Table of minimum direct gaps: crystals that contain germanium

Listed below are 8 crystals that contain germanium together with their minimum direct gaps. The values come from r2SCAN calculations performed in VASP 6.6.1. The crystal structures used here had previously been relaxed with rev-vdW-DF2. The mean atomic mass is not a calculated result but follows directly from the chemical formula. Calculations of this type leave open whether all of these crystals can be made, and a number of them exist only on paper.

| crystal | structure | mean atomic mass (u) | minimum direct gap (eV) |
|---|---|---|---|
| Ge4Se3S | Pmm2 | 69.94 | 0.85 |
| Ge2Sn2Te3Se | Pm | 105.56 | 0.56 |
| ZnGe2Sn3O6 | P4mm | 55.23 | 1.52 |
| GeSnS3 | P2_1/c | 57.50 | 1.84 |
| GeO | Cmc2_1 | 44.31 | 2.59 |
| Ge3SnO4 | Pm | 50.07 | 1.91 |
| SiGeO4 | P-4m2 | 27.45 | 3.87 |
| Mg2CdGeO4 | Cm | 37.21 | 1.32 |

The largest minimum direct gap in the table belongs to SiGeO4 (3.87 eV), and the smallest to Ge2Sn2Te3Se (0.56 eV). Taken as a whole, the entries with a larger minimum direct gap show a lower mean atomic mass in most cases. The trend does not hold for GeSnS3 and Mg2CdGeO4. Although the minimum direct gap of GeSnS3 is larger (1.84 eV compared with 1.32 eV), its mean atomic mass of 57.50 u is higher than the 37.21 u of Mg2CdGeO4.